### Calculated lattice parameter a and band gap of crystals of space group Pmm2 that contain germanium

The lattice parameter a and band gap of 8 crystals of space group Pmm2 that contain germanium appear in the table that follows. They come from calculations with r2SCAN+rVV10, carried out in the unnamed code. The mean atomic mass column is obtained from the formula alone, not from the computed results.

```
crystal      a (Å)  band gap (eV)  mean atomic mass (u)
Zn3Ni3Ge2   4.2529          0.000                    65
Si2GeC      3.4543          0.000                    35
HfNb2GeO8   3.4767          0.000                    47
HfTi2GeSe8  3.5968          0.000                    82
MgGe3Sn2O6  3.5285          0.960                    48
HfTa2GeO8   3.3824          1.074                    62
HfGeSn2O8   3.4219          1.525                    51
HfTi2GeO8   3.0959          2.811                    40
```

The lattice parameter a hardly distinguishes Si2GeC (3.4543 Å) from HfGeSn2O8 (3.4219 Å), yet their band gaps differ markedly, at 0.000 eV and 1.525 eV. The lattice parameter a and the band gap broadly move in opposite directions: the crystals with a larger lattice parameter a are, for the most part, those with a smaller band gap. This does not hold for every pair. Although the lattice parameter a of MgGe3Sn2O6 (3.5285 Å) is larger than that of Si2GeC (3.4543 Å), the band gap of MgGe3Sn2O6 is larger: 0.960 eV against 0.000 eV. If we group together the 5 crystals that contain oxygen, their band gaps average 1.274 eV. The other crystals average 0.000 eV.